Here we look at 8 crystals of the Cu3Au type. Their lattice parameter a and Fermi velocity were calculated with rev-vdW-DF2 in VASP 6.6.1 and are given in the table.

| crystal | a (Å) | mean Fermi velocity (×10⁵ m/s) |
|---|---|---|
| MnCo3 | 3.458 | 2.688 |
| FeCo3 | 3.511 | 3.108 |
| NiPd3 | 3.825 | 2.565 |
| NiPt3 | 3.856 | 3.032 |
| TiZn3 | 3.896 | 3.470 |
| MnPt3 | 3.903 | 3.925 |
| Au3Pt | 4.078 | 6.339 |
| MgGa3 | 4.193 | 12.111 |

Crystals with a higher Fermi velocity mostly have a larger lattice parameter a as well. Not every pair fits. MnCo3 has a Fermi velocity of 2.688 ×10⁵ m/s and NiPd3 one of 2.565 ×10⁵ m/s, so the Fermi velocity of MnCo3 is higher, but the lattice parameter a of MnCo3 is smaller: 3.458 Å, compared with 3.825 Å for NiPd3.